Calculated minimum direct gaps of crystals of space group P-4m2 that contain oxygen

Calculated values of the minimum direct gaps are given below for 6 crystals of space group P-4m2 that contain oxygen. They were obtained with PBE0@PBE, using GPAW 26.7.0. All calculations were performed on structures that had been relaxed with LDA beforehand. No calculation enters the mean atomic mass, which is fixed by the formula of each crystal.

| crystal | minimum direct gap (eV) | mean atomic mass (u) |
|---|---|---|
| YNbO4 | 4.852 | 41.0 |
| LuTaO4 | 5.917 | 70.0 |
| LaNbO4 | 4.590 | 49.3 |
| LuNbO4 | 5.296 | 55.3 |
| LaTaO4 | 5.013 | 64.0 |
| YTaO4 | 5.489 | 55.6 |

The minimum direct gap ranges from 4.590 eV for LaNbO4 to 5.917 eV for LuTaO4. The mean atomic mass tends to be higher where the minimum direct gap is larger.

An exception is provided by YNbO4 and LaNbO4. The minimum direct gap is larger for YNbO4, at 4.852 eV compared with 4.590 eV, yet the mean atomic mass of YNbO4 is lower, at 41.0 u compared with 49.3 u. Of the crystals listed, 3 contain niobium. Their mean minimum direct gap is 4.913 eV, against 5.473 eV for the others.